Listed below are 7 crystals that contain antimony and their formation energy, maximum zone-centre phonon frequency without LO shift and Debye temperature, each computed in VASP with r2SCAN+rVV10.

```
crystal                formation energy (eV/atom)  max. phonon at Γ, no LO shift (cm⁻¹)  elastic Debye temperature (K)
InSb (wurtzite)                            -0.192                                179.54                         200.07
InAlSb2 (P-4m2)                            -0.205                                314.80                         240.98
TaFeSb (half-Heusler)                      -0.201                                278.21                         377.78
InBSbP (R3m)                                0.039                                684.75                         358.83
GaSb (zinc blende)                         -0.200                                223.50                         257.05
SnSb (rock salt)                           -0.001                                 78.84                         229.76
InSb (zinc blende)                         -0.202                                177.63                         202.67
```

The Debye temperatures roughly follow the maximum zone-centre phonon frequencies without LO shift, with the higher Debye temperatures found mostly among the crystals of higher maximum zone-centre phonon frequency without LO shift. This does not hold for InSb (wurtzite) compared with SnSb. With a higher maximum zone-centre phonon frequency without LO shift, 179.54 cm⁻¹ versus 78.84 cm⁻¹, InSb (wurtzite) nonetheless has a lower Debye temperature, 200.07 K versus 229.76 K.